**Shear modulus and Poisson's ratio for a set of crystals of three elements**

The following table gathers calculated shear modulus and Poisson's ratio for 13 crystals of three elements. The calculations were performed in SevenNet 0.13.0 at the SevenNet-l3i5 level. The mean atomic mass depends only on the formula and is therefore not a calculated quantity.

```
crystal,mean atomic mass (u),shear modulus (GPa),Poisson's ratio
PdPtTe2 (P-3m1),139.2,11.48,0.4450
Fe2CoPt (P4/mmm),91.4,71.92,0.3606
CoRu2Sn (Pm-3m),94.9,29.68,0.4314
Y6Al2N (Fm-3m),66.8,19.06,0.3889
Fe2NiSn (F-43m),72.3,17.71,0.4416
Sr2Ti2O5 (P4/mmm),39.0,64.44,0.2657
HfCo4Mo (F-43m),85.0,74.00,0.3555
HfV3N4 (P4/mmm),48.4,56.56,0.4286
Ti3VN4 (Pm-3m),31.3,114.77,0.3151
La3AlO6 (R32),54.0,42.52,0.3317
YAlO3 (R3),32.8,68.42,0.2770
VWGe (I4mm),102.5,43.16,0.3844
AlBP2 (R3m),24.9,49.75,0.2885
```

The Poisson's ratio and the shear modulus broadly move in opposite directions: where the one is higher, the other is usually lower. Compare Fe2CoPt with AlBP2: the Poisson's ratio is higher for Fe2CoPt (0.3606, against 0.2885), whereas the shear modulus is higher (71.92 GPa, against 49.75 GPa).